Crystals that contain tantalum: elastic constant C33, elastic constant C11 and elastic constant C13

This table holds calculated values of elastic constant C33, elastic constant C11 and elastic constant C13 for 11 crystals that contain tantalum. The calculations used PET-MAD-S 1.6 and were run in UPET 0.3.1.

```
crystal	structure	C33 (GPa)	C11 (GPa)	C13 (GPa)
TaSiGe2	R3m	152	80.48	73.22
TaRe3Te4S4	R3m	101	120.51	37.54
Na2TaVO6	R3	201	223.33	63.95
TiTaAl2	P4/mmm	190	238.04	101.44
TaGe2	P6_222	361	269.29	75.35
TaW2Mo3	P4/mmm	341	352.49	136.36
Zr2TaNb2N5	R3m	342	357.75	182.02
Ta5NbC6	P-3m1	361	424.15	190.95
TiTaNbC3	P3m1	397	441.86	156.00
Ti3Ta2NbC6	P3m1	424	463.15	155.56
Ta2Nb3VN6	P3m1	732	553.39	117.45
```

The elastic constant C13 is highest for Ta5NbC6 at 190.95 GPa and lowest for TaRe3Te4S4 at 37.54 GPa. As the elastic constant C13 grows, the elastic constant C11 tends to grow with it, though not in every case. Zr2TaNb2N5 and Ta2Nb3VN6 go against this tendency. Zr2TaNb2N5 has the higher elastic constant C13 (182.02 GPa against 117.45 GPa), yet its elastic constant C11, 357.75 GPa, is lower than that of Ta2Nb3VN6, 553.39 GPa. The comparison of Ta5NbC6 with Ti3Ta2NbC6 gives one more exception. With 190.95 GPa, the elastic constant C13 of Ta5NbC6 is higher than the 155.56 GPa of Ti3Ta2NbC6, but the elastic constant C11 of Ta5NbC6 is lower, 424.15 GPa against 463.15 GPa.